Table of density of states near the Fermi level, density and mean nearest-neighbour distance for crystals that contain tin

The following table gives calculated values for 6 crystals that contain tin: the density of states near the Fermi level, density and mean nearest-neighbour distance, obtained with r2SCAN in VASP 6.6.1.

| crystal | DOS within 0.2 eV of the Fermi level (states/eV per atom) | density (g/cm³) | mean nearest-neighbour distance (Å) |
|---|---|---|---|
| CaSn2Sb2 (P-3m1) | 0.51 | 5.4 | 3.08 |
| Mg3Sn (P6_3/mmc) | 0.42 | 3.6 | 3.12 |
| CuPd2Sn (P4/mmm) | 0.39 | 10.6 | 2.77 |
| Sn5Te4 (I4/mmm) | 0.38 | 5.8 | 3.14 |
| Zn3Pt3Sn2 (Pmm2) | 0.28 | 12.7 | 2.65 |
| Cu2AgSn (Heusler) | 0.21 | 9.4 | 2.73 |

There is a general trend in the table. When the density of states near the Fermi level is higher, the density is in most cases lower. An exception can be seen in CaSn2Sb2 and Mg3Sn. With a density of states near the Fermi level of 0.51 states/eV per atom against 0.42 states/eV per atom, CaSn2Sb2 has the higher density of states near the Fermi level, and still its density is higher: 5.4 g/cm³ against 3.6 g/cm³ for Mg3Sn. The density of states near the Fermi level ranges from 0.21 states/eV per atom for Cu2AgSn to 0.51 states/eV per atom for CaSn2Sb2.